### Basal-plane product of resistivity and mean free path and lattice parameter a, computed for crystals of space group I4_1/amd

The following table gives basal-plane product of resistivity and mean free path and lattice parameter a for 14 crystals of space group I4_1/amd, as calculated by VASP at the PBEsol level.

```
crystal,basal-plane product of resistivity and mean free path (×10⁻¹⁶ Ω m²),a (Å)
FeNi,7.72,3.5022
FePt,9.88,3.7424
LiAg,11.99,3.9133
AlAg,8.09,3.9775
TiAg,13.34,4.0947
Ti2N,15.93,4.1078
CaSi2,18.90,4.2229
LaGe2,18.80,4.2330
W2N,7.81,4.2562
LaSi2,12.34,4.2779
LaGa2,15.21,4.3037
SrSi2,21.64,4.3906
Si,6.13,4.7834
Al,5.07,5.2489
```

- Among the crystals listed, basal-plane product of resistivity and mean free path is largest for SrSi2 and smallest for Al, with 21.64 ×10⁻¹⁶ Ω m² and 5.07 ×10⁻¹⁶ Ω m² respectively.
- In this table, basal-plane product of resistivity and mean free path does not follow lattice parameter a in any clear way.
- LaGe2 and W2N have nearly the same lattice parameter a (4.2330 Å and 4.2562 Å) but clearly different basal-plane product of resistivity and mean free path (18.80 ×10⁻¹⁶ Ω m² and 7.81 ×10⁻¹⁶ Ω m²).